Calculated band gaps for crystals that contain lead

This page collects 11 crystals that contain lead together with their band gaps, which we calculated with PBEsol using FLEUR. Note on the columns: the mean atomic mass follows from the formula alone and does not depend on the calculations.

\begin{tabular}{lrrr}
\hline
crystal & structure & mean atomic mass (u) & band gap (eV) \\
\hline
GaAu4Pb & R3 & 177.5 & 0.0 \\
CuPbTe2 & P4/mmm & 131.5 & 0.0 \\
Pb4SeS3 & Imma & 125.5 & 0.2 \\
CdPbSe2 & R-3m & 119.4 & 0.3 \\
ZnPbS2 & P3m1 & 84.2 & 0.0 \\
HfRuPb2O6 & C2/m & 79.0 & 0.0 \\
HfNbPb2O6 & P4/mmm & 78.2 & 0.0 \\
Rb2CdPbCl6 & P4/mmm & 70.3 & 0.9 \\
TaNbAl2Pb4O12 & I4/mmm & 67.4 & 1.1 \\
PbAsO3 & Fm-3m & 66.0 & 0.5 \\
BaZr2PbO6 & P4/mmm & 62.3 & 3.3 \\
\hline
\end{tabular}

On the whole, the band gap runs against the mean atomic mass: where the mean atomic mass is higher, the band gap tends to be smaller. The tendency does not hold for Pb4SeS3 and HfRuPb2O6. Although the mean atomic mass of Pb4SeS3 is higher (125.5 u against 79.0 u), its band gap is larger than that of HfRuPb2O6 (0.2 eV against 0.0 eV). A further exception is found in CdPbSe2 and HfNbPb2O6, where CdPbSe2 has the higher mean atomic mass of the two (119.4 u versus 78.2 u) while its band gap (0.3 eV) is larger than that of HfNbPb2O6 (0.0 eV).

As is common for PBEsol, the calculated band gaps are usually below the measured ones.